For 7 crystals with the zinc-blende structure, the band gap, formation energy and lattice parameter a given below were obtained from PBE+D4 calculations performed with CP2K 2026.2.

```
crystal,band gap (eV),formation energy (eV/atom),a (Å)
GaSb,0.000,-0.11,6.14
HgO,0.000,-0.21,5.28
CuSe,0.000,-0.07,5.46
HgSe,0.000,-0.16,6.20
GaAs,0.369,-0.31,5.68
CdSe,0.555,-0.59,6.14
CdTe,0.744,-0.37,6.55
```

Of all entries, CuSe shows the highest formation energy, -0.07 eV/atom, and CdSe the lowest, -0.59 eV/atom. For most of the crystals, a larger band gap goes together with a lower formation energy. Not all crystals follow this pattern. The band gap is larger for CdTe (0.744 eV) than for CdSe (0.555 eV), whereas the formation energy of CdTe (-0.37 eV/atom) is higher than that of CdSe (-0.59 eV/atom). With PBE+D4, calculated band gaps are typically lower than their measured counterparts.